Calculated maximum shift of a host atom and outward shift of the neighbours of point defects in crystals that contain lithium

For 19 point defects in crystals that contain lithium, the maximum shift of a host atom and outward shift of the neighbours were calculated with PBE using VASP 6.6.1, and the results are given in the table.

| crystal | crystal structure | defect | max. shift of a host atom (Å) | mean outward shift of neighbours (Å) |
|---|---|---|---|---|
| Li2CuS2 | P-4m2 | S vacancy, −1.5% biaxial strain in the (001) plane, cell of 29 atoms | 0.555 | 0.36 |
| LiGeB4 | Pmmm | Li-on-Ge antisite, cell of 24 atoms | 0.093 | -0.02 |
| Li2O | antifluorite | Li vacancy, cell of 23 atoms | 0.199 | 0.09 |
| LiIO3 | P6_3 | O vacancy, cell of 29 atoms | 0.287 | -0.14 |
| LiSnCl3 | R3c | Li-on-Sn antisite, cell of 30 atoms | 0.879 | 0.21 |
| LiAg3O2 | Ibam | Ag vacancy (8-fold site), cell of 23 atoms | 0.142 | 0.13 |
| Li2NiW2O8 | P-1 | O vacancy (next to 2 Li, 1 Ni and 1 W), cell of 25 atoms | 0.278 | 0.13 |
| Na2Li4CdCl8 | I4/mmm | Cd-on-Na antisite, cell of 30 atoms | 0.726 | 0.09 |
| LiScCoH5 | P4/nmm | H vacancy (3-fold site), cell of 31 atoms | 2.117 | 0.05 |
| LiAg2 | CdI2 type | Ag vacancy, cell of 26 atoms | 0.034 | -0.03 |
| KLiTi4O8 | F-43m | O vacancy (4-fold site), cell of 27 atoms | 0.271 | 0.18 |
| LiZn2Ru | Heusler | Ru-on-Li antisite, cell of 32 atoms | 0.029 | 0.00 |
| LiBC5 | Amm2 | B-on-C antisite (site 1 of 3), cell of 28 atoms | 0.066 | 0.06 |
| Li5TiP3 | C2/c | Li vacancy (site 2 of 3), cell of 35 atoms | 0.282 | -0.05 |
| Li3Mg2 | C2/m | Mg vacancy, cell of 34 atoms | 0.620 | -0.08 |
| Li5Sn2 | R-3m | Li vacancy (next to 4 Li and 4 Sn), cell of 27 atoms | 0.391 | -0.18 |
| LiCoO2 | R-3m | Co vacancy, cell of 27 atoms | 0.191 | 0.18 |
| LiHgP | R3m | Hg vacancy, +3% biaxial strain in the (111) plane, cell of 23 atoms | 0.311 | 0.03 |
| Li3CoN2 | Ibam | Li vacancy (next to 1 Co, 5 Li and 4 N), cell of 23 atoms | 0.272 | -0.09 |

When the crystals are compared by outward shift of the neighbours, no consistent pattern in the maximum shift of a host atom emerges.